The table lists the band gaps of 6 crystals that contain tin, calculated with LDA in VASP. A relaxation with r2SCAN preceded these calculations and supplied the crystal structures. The mean atomic mass is determined by the formula and is independent of the calculations.

| crystal | structure | mean atomic mass (u) | band gap (eV) |
|---|---|---|---|
| SiGe2SnO8 | Pmm2 | 35.00 | 1.9 |
| TiSi2Ge4SnO16 | Pmm2 | 32.05 | 1.5 |
| Si3Sn | C2/m | 50.74 | 0.2 |
| GeSnTe2 | R-3m | 111.63 | 0.2 |
| Ca2TaSnO6 | P4/mmm | 47.58 | 0.0 |
| YPtSn | half-Heusler | 134.23 | 0.0 |

Averaged over the 3 crystals that contain germanium, the band gap is 1.2 eV, compared with 0.1 eV for the remaining entries. As the band gap increases, the mean atomic mass tends to decrease. Take GeSnTe2 and Ca2TaSnO6. The band gap of GeSnTe2 is larger, 0.2 eV against 0.0 eV, but its mean atomic mass, 111.63 u, is higher than that of Ca2TaSnO6, 47.58 u. The band gaps from LDA are, as a rule, lower than measured band gaps.